Calculated here with PBEsol in GPAW: work function and density of states near the Fermi level of 18 films that contain silicon, one row per crystal. Structures were relaxed beforehand with PBE.

```
crystal,crystal structure,film,work function (eV),DOS within 0.2 eV of the Fermi level (states/eV per atom)
ZrSiGe(010),Fdd2,9.1 Å,3.6,0.6
ZrTiSi2(100),Pmn2_1,5.6 Å,3.9,0.5
CoAuSi4(11-20),R-3m,3.9 Å,4.7,0.5
PdPtSi2(010),Pmc2_1,12.2 Å,4.9,0.4
TiTa2NbSi4(100),–,"7 Å, Nb at the surface",4.2,0.8
Ta3Si5Ge(001),C2,13.3 Å,4.4,0.6
Ti5Al2Si8(010),–,"10 Å, Al at the surface",4.5,0.6
TiSiGe(001),C2/c,6.5 Å,4.0,1.0
ZrSi(010),Cmcm,10.0 Å,3.3,0.8
PdRuSi4(11-20),R-3m,8.1 Å,4.7,0.4
AlCo2Si2(0001),P-3m1,13.9 Å,5.0,0.3
MoSiGe(010),P2_1/m,5.1 Å,4.7,0.6
NiSi2(111),fluorite,15.7 Å,4.7,0.3
Pt4Si2GePb(010),–,"12 Å, Pb at the surface",4.2,0.4
PdSi(010),Pnma,8.7 Å,4.8,0.4
PdPt4Si2Ge(010),–,"12 Å, Pd at the surface",4.9,0.3
TaSi2(0001),P6_222,11.0 Å,4.3,0.7
VSi2(0001),P6_222,8.5 Å,4.2,1.0
```

On the whole, work function and density of states near the Fermi level move in opposite directions. Where the work function is larger, the density of states near the Fermi level is mostly lower. Compared with Pt4Si2GePb(010), MoSiGe(010) has a larger work function, 4.7 eV against 4.2 eV, and nevertheless a higher density of states near the Fermi level, 0.6 states/eV per atom against 0.4 states/eV per atom. AlCo2Si2(0001) has the largest work function of the set, 5.0 eV, while the smallest work function is that of ZrSi(010), 3.3 eV. Mean work function: 3.6 eV for the 3 crystals that contain zirconium, 4.5 eV for all others.